A computational survey of band gap and effective hole mass in crystals that contain niobium

Using r2SCAN within Quantum ESPRESSO, we calculated the band gap and effective hole mass of 6 crystals that contain niobium. The results are collected in the table. All calculations were performed on structures previously relaxed at the PBE level.

| crystal | structure | band gap (eV) | hole mass (mₑ) |
|---|---|---|---|
| Li2TaNbS6 | R3 | 1.00 | 0.72 |
| LiNbS3 | R3c | 1.04 | 0.80 |
| NbAlO4 | I4_1/a | 3.36 | 1.03 |
| ScNbO4 | P-4m2 | 2.30 | 1.41 |
| YNbO4 | P-4m2 | 2.08 | 1.45 |
| RbLiNb2O6 | R3 | 4.43 | 3.16 |

In general, the effective hole mass is larger where the band gap is larger, although the relation is not strict. A counterexample is given by NbAlO4 and YNbO4. With a band gap of 3.36 eV, NbAlO4 exceeds YNbO4 (2.08 eV) in this respect, but its effective hole mass, 1.03 mₑ, is smaller than the 1.45 mₑ found for YNbO4. Among the crystals considered, RbLiNb2O6 has the largest effective hole mass (3.16 mₑ), while Li2TaNbS6 has the smallest (0.72 mₑ).